Calculated surface energy and mean nearest-neighbour distance of films that contain tantalum

Calculated values of surface energy and mean nearest-neighbour distance are given for 17 films that contain tantalum. All calculations were carried out in MACE 0.3.16 at the MACE-MPA-0 level.

| crystal | crystal structure | film | surface energy (J/m²) | mean nearest-neighbour distance (Å) |
|---|---|---|---|---|
| YTaO4(010) | P2/c | 16.3 Å | 0.6 | 1.98 |
| LaTaO4(010) | Cmc2_1 | 14.7 Å | 0.7 | 2.03 |
| MgTaNbO6(100) | P-42_1m | 9.5 Å | 0.9 | 1.93 |
| TaWN2(11-20) | P3m1 | 7.5 Å | 1.0 | 1.97 |
| LaTaN2O(110) | Fmmm | 8.4 Å | 1.1 | 2.08 |
| TaFeO4(001) | P2_1/c | 7.6 Å | 1.1 | 1.94 |
| ScTaGe4(110) | F222 | 6.7 Å | 1.3 | 2.60 |
| SrTaNO2(010) | Pmc2_1 | 17.2 Å | 1.4 | 2.06 |
| Ta2NbGe6(001) | C222 | 6.8 Å | 1.5 | 2.71 |
| Ta2N3(100) | Pnma | 8.2 Å | 1.8 | 2.04 |
| Ta2WSi6(001) | C222 | 19.6 Å | 2.1 | 2.57 |
| TaNbRu2(110) | P4/mmm | 8.7 Å | 2.2 | 2.64 |
| TaV(100) | Cmmm | 6.4 Å | 2.5 | 2.60 |
| ZrTaCN(11-20) | P3m1 | 6.3 Å | 2.5 | 2.13 |
| HfTa2Mo2C5(110) | C2/m | 11.9 Å | 2.7 | 2.12 |
| TaNbW3(110) | I4mm | 4.6 Å | 2.8 | 2.64 |
| Ta2C(11-20) | CdI2 type | 6.2 Å | 3.0 | 2.12 |

In general, the surface energy is higher where the mean nearest-neighbour distance is larger. A counterexample is Ta2NbGe6(001), whose mean nearest-neighbour distance (2.71 Å) is larger than that of Ta2C(11-20) (2.12 Å) but whose surface energy (1.5 J/m²) is lower than the value for Ta2C(11-20) (3.0 J/m²). Separating the 3 crystals that contain carbon from the others gives mean surface energies of 2.7 J/m² and 1.5 J/m², respectively. LaTaO4(010) and Ta2N3(100) have nearly the same mean nearest-neighbour distance (2.03 Å and 2.04 Å) but clearly different surface energies (0.7 J/m² and 1.8 J/m²). Of the crystals listed, Ta2C(11-20) has the highest surface energy, 3.0 J/m², and YTaO4(010) has the lowest surface energy, 0.6 J/m².